Calculations with vdW-DF-C09 in SIESTA gave the band gap and layer spacing shown below for 9 sheets that contain molybdenum.

```
crystal                        form  band gap (eV)  layer spacing (Å)
NbMoS4                     2 layers          0.000              5.964
ZnMoO4                     2 layers          2.608              6.047
MoSeS     parallel, S over a hollow          0.844              6.259
MoSe2                      3 layers          0.983              6.461
WMoTe2S2                   2 layers          0.000              6.536
MoSnO5                     2 layers          2.128              6.839
Mo2Te3Se                   2 layers          0.869              6.896
MoO3                       2 layers          1.450              6.921
MoTe2                      2 layers          0.924              6.980
```

Mean band gap: 2.062 eV for the 3 crystals that contain oxygen, 0.603 eV for the rest. No clear relation between the band gap and the layer spacing is apparent in these data.